Computed density, formation energy, minimum optical phonon frequency and volume per atom for crystals of space group C2/m

The table below gives the density, formation energy, minimum optical phonon frequency and volume per atom for 7 crystals of space group C2/m, all of them calculated with MACE-MPA-0 in MACE 0.3.16.

| crystal | density (g/cm³) | formation energy (eV/atom) | min. optical phonon at Γ (cm⁻¹) | volume per atom (Å³) |
|---|---|---|---|---|
| Sr2LaTaAs4 | 6.177 | −0.9659 | 24.2 | 26.71 |
| Sr4ScNbS8 | 3.429 | −1.7009 | −92.0 | 25.77 |
| SiGe3 | 4.544 | 0.0072 | 74.4 | 22.47 |
| Mg3ZnSe4 | 4.607 | −1.0314 | 59.6 | 20.46 |
| Mg3Zn2Se5 | 4.916 | −0.9079 | 32.4 | 20.22 |
| Zr3Ti2N5 | 6.473 | −1.7047 | 90.7 | 11.27 |
| Ti3AlN4 | 5.017 | −1.5678 | 156.5 | 9.37 |

The volume per atom and the minimum optical phonon frequency broadly run against each other in this table. A larger volume per atom usually comes with a lower minimum optical phonon frequency. I find a departure from this tendency in SiGe3 and Mg3Zn2Se5. The volume per atom is 22.47 Å³ for SiGe3 and 20.22 Å³ for Mg3Zn2Se5, so it is larger for SiGe3, yet the minimum optical phonon frequency of SiGe3, 74.4 cm⁻¹, is higher than the 32.4 cm⁻¹ of Mg3Zn2Se5. In this set, the minimum optical phonon frequency is highest for Ti3AlN4 and lowest for Sr4ScNbS8, at 156.5 cm⁻¹ and −92.0 cm⁻¹ respectively. In the phonon table, I list imaginary frequencies as negative numbers. Any negative entry therefore indicates that the structure is not stable in this form.